Entries: 11 crystals of space group P-3m1 that contain selenium. Columns: heat capacity at 300 K and density, as calculated with PET-OMAD-S in UPET.

| crystal | isobaric heat capacity at 300 K (J/(K·mol of atoms)) | density (g/cm³) |
|---|---|---|
| Pb3TeSe2 | 25.94 | 8.361 |
| SnPb2SeS2 | 25.87 | 7.238 |
| SnPb2Se3 | 25.72 | 7.680 |
| Cd3TeSe2 | 25.64 | 7.227 |
| CdPb2SeS2 | 25.52 | 7.611 |
| CdPb2Se3 | 25.51 | 8.055 |
| MgPb2SeS2 | 24.99 | 6.806 |
| KAu3Se2 | 24.93 | 8.169 |
| MgPb2Se3 | 24.83 | 7.289 |
| CsAu3Se2 | 24.52 | 8.181 |
| La2SeO2 | 23.18 | 6.344 |

The density is highest for Pb3TeSe2 and lowest for La2SeO2, at 8.361 g/cm³ and 6.344 g/cm³. Knowing the density of a crystal here says little about its heat capacity at 300 K.

Calculations like these leave open whether each crystal can be made. A few have never existed outside of paper.